The band gaps in this table belong to 14 crystals of space group P-4m2 that contain phosphorus and result from calculations with LDA in FLEUR MaX-R8.1. Before these calculations, another method, PBEsol, relaxed the structures. The column with the mean atomic mass follows from the formula and does not depend on the calculations.

```
crystal    band gap (eV)  mean atomic mass (u)
Ni3Pt3P2            0.00                 102.9
In2SbP              0.00                  95.6
GaIn3P4             0.57                  67.3
GaInP2              0.78                  61.6
AlSbP2              0.00                  52.7
Ga2PN               0.00                  46.1
B2SbP               0.54                  43.6
Li2Zn2AsP           0.84                  41.8
Al2AsP              1.12                  40.0
GaBP2               0.20                  35.6
Li2Mg2AsP           1.20                  28.1
AlBP2               0.53                  24.9
Al2PN               0.00                  24.7
B2PN                0.38                  16.7
```

The mean atomic mass and the band gap show no clear relation in this table. AlBP2 (24.9 u) and Al2PN (24.7 u) hardly differ in mean atomic mass. Their band gap values, 0.53 eV and 0.00 eV, differ clearly. Split the table into the 3 crystals that contain arsenic and the rest. The mean band gap is 1.05 eV in the first group and 0.27 eV in the second.